### Calculated density and volume per atom for crystals of space group Pmm2 that contain nitrogen

The table lists the density and volume per atom of 12 crystals of space group Pmm2 that contain nitrogen, calculated with r2SCAN in VASP. Unlike the calculated properties, the mean atomic mass requires nothing beyond the formula.

| crystal | mean atomic mass (u) | density (g/cm³) | volume per atom (Å³) |
|---|---|---|---|
| Hf2TaNbN4 | 86 | 12.831 | 11.11 |
| Hf3TiN4 | 80 | 11.990 | 11.07 |
| In4AsN3 | 72 | 6.567 | 18.21 |
| Ti2WMoCN | 67 | 8.848 | 12.56 |
| Al4SbAs2N | 49 | 4.050 | 20.17 |
| NbVN2 | 43 | 7.321 | 9.75 |
| Sc3InN4 | 38 | 4.595 | 13.81 |
| In4SbN3 | 78 | 6.750 | 19.16 |
| ZrHfNb2N4 | 64 | 9.474 | 11.21 |
| In4PN3 | 67 | 6.221 | 17.76 |
| TaNb3N4 | 64 | 9.865 | 10.85 |
| AlGa3SbN3 | 50 | 5.248 | 15.82 |

The volume per atom is largest for Al4SbAs2N (20.17 Å³) and smallest for NbVN2 (9.75 Å³). In most of the table, where the density is higher, the volume per atom is smaller. In4SbN3 and Sc3InN4 run against this tendency. Although the density of In4SbN3 is higher, 6.750 g/cm³ as against 4.595 g/cm³, its volume per atom (19.16 Å³) is larger than that of Sc3InN4 (13.81 Å³). Why is In4SbN3 denser than Sc3InN4 when its atoms occupy more space? Because its atoms are heavier on average (78 u against 38 u), and density is the mean atomic mass divided by the volume per atom. In the series In4PN3 17.76 Å³, In4AsN3 18.21 Å³, In4SbN3 19.16 Å³, one element is replaced at each step by the next element down its group, and the volume per atom increases every time.